We calculate the minimum direct gaps of 7 crystals that contain indium with WC in Quantum ESPRESSO, and the table below gives the results. All structures have already been relaxed with PBEsol, and we use them as they are. We take the mean atomic mass from the formula, not from the calculations.

```
crystal,mean atomic mass (u),minimum direct gap (eV)
Sc2GaInO6 (P-6m2),37.04,2.55
Ga3InO6 (R3),42.00,2.23
YGa2InO6 (R3),43.92,2.63
Y2AlInN4 (P3m1),46.96,1.14
Ga3In2As3P2 (Imm2),72.55,0.20
InS (Pnnm),73.44,1.45
In2HgSe4 (I-4),106.59,0.46
```

Sorting the rows by mean atomic mass shows that the minimum direct gap mostly drops along the way, so a higher mean atomic mass tends to mean a smaller minimum direct gap. YGa2InO6 and Sc2GaInO6 go against this tendency. The mean atomic mass of YGa2InO6 is higher (43.92 u against 37.04 u), yet its minimum direct gap is larger (2.63 eV against 2.55 eV). Ga3In2As3P2 gives the smallest minimum direct gap we find in this table, 0.20 eV, while YGa2InO6 gives the largest minimum direct gap, 2.63 eV. Among the crystals that contain oxygen, 3 in all, the mean minimum direct gap is 2.47 eV. For the rest it is 0.81 eV. With almost equal mean atomic mass, 72.55 u for Ga3In2As3P2 and 73.44 u for InS, the two crystals still differ clearly in minimum direct gap (0.20 eV and 1.45 eV).